I calculated the band gaps of 10 crystals of space group P2_1/c with PW91, using GPAW 26.7.0, and collected the results in the table below. Before these calculations, the crystal structures were relaxed with PBEsol. The column with the mean atomic mass comes from the formulas, not from the calculations.

| crystal | band gap (eV) | mean atomic mass (u) |
|---|---|---|
| GeTe2O6 | 3.75 | 47 |
| SnTe2O6 | 3.73 | 52 |
| ZrO2 | 3.65 | 41 |
| PbTe2O6 | 1.66 | 62 |
| RuAsS | 0.98 | 69 |
| FeAsS | 0.77 | 54 |
| CuTe2I | 0.72 | 111 |
| ZrSe2 | 0.22 | 83 |
| GeSnSe4 | 0.00 | 85 |
| WS2 | 0.00 | 83 |

I see a steady fall of the band gap along GeTe2O6 3.75 eV, SnTe2O6 3.73 eV, PbTe2O6 1.66 eV, where a single element moves down a group. I see a tendency for crystals with a higher mean atomic mass to have a smaller band gap, with some exceptions. Against this tendency, the band gap of CuTe2I (0.72 eV) is larger than that of WS2 (0.00 eV), although CuTe2I has a higher mean atomic mass (111 u against 83 u). Averaged over the 4 crystals that contain oxygen, the band gap is 3.20 eV. For the rest it is 0.45 eV.